The following table contains calculated band gap and mean nearest-neighbour distance for 11 crystals that contain cadmium. All calculations used vdW-DF and were run in SIESTA.

```json
[
  {"crystal": "MgCdTe2", "structure": "P3m1", "band gap (eV)": 1.27, "mean nearest-neighbour distance (Å)": 2.8576},
  {"crystal": "CdIr4", "structure": "R-3m", "band gap (eV)": 0.00, "mean nearest-neighbour distance (Å)": 2.7613},
  {"crystal": "Cd5TeSeS3", "structure": "Imm2", "band gap (eV)": 0.41, "mean nearest-neighbour distance (Å)": 2.6511},
  {"crystal": "MgCdSe2", "structure": "P3m1", "band gap (eV)": 1.36, "mean nearest-neighbour distance (Å)": 2.6484},
  {"crystal": "CdHgSeS", "structure": "P3m1", "band gap (eV)": 0.00, "mean nearest-neighbour distance (Å)": 2.6463},
  {"crystal": "MgCdS2", "structure": "P3m1", "band gap (eV)": 1.99, "mean nearest-neighbour distance (Å)": 2.5194},
  {"crystal": "ZrCdSeC", "structure": "P3m1", "band gap (eV)": 0.94, "mean nearest-neighbour distance (Å)": 2.2616},
  {"crystal": "CdO", "structure": "P4_2/mnm", "band gap (eV)": 0.00, "mean nearest-neighbour distance (Å)": 2.2229},
  {"crystal": "Mg2ZnCdO4", "structure": "R3m", "band gap (eV)": 1.46, "mean nearest-neighbour distance (Å)": 2.2034},
  {"crystal": "TaCdO3", "structure": "cubic perovskite", "band gap (eV)": 0.00, "mean nearest-neighbour distance (Å)": 2.1928},
  {"crystal": "Mg6ZnCdO8", "structure": "C2/m", "band gap (eV)": 2.57, "mean nearest-neighbour distance (Å)": 2.1624}
]
```

The band gap falls steadily on going down the group in the series MgCdS2 1.99 eV, MgCdSe2 1.36 eV, MgCdTe2 1.27 eV. No clear relation between the band gap and the mean nearest-neighbour distance is apparent in this table. The mean band gap is 1.73 eV for the 5 crystals that contain magnesium and 0.22 eV for those that do not.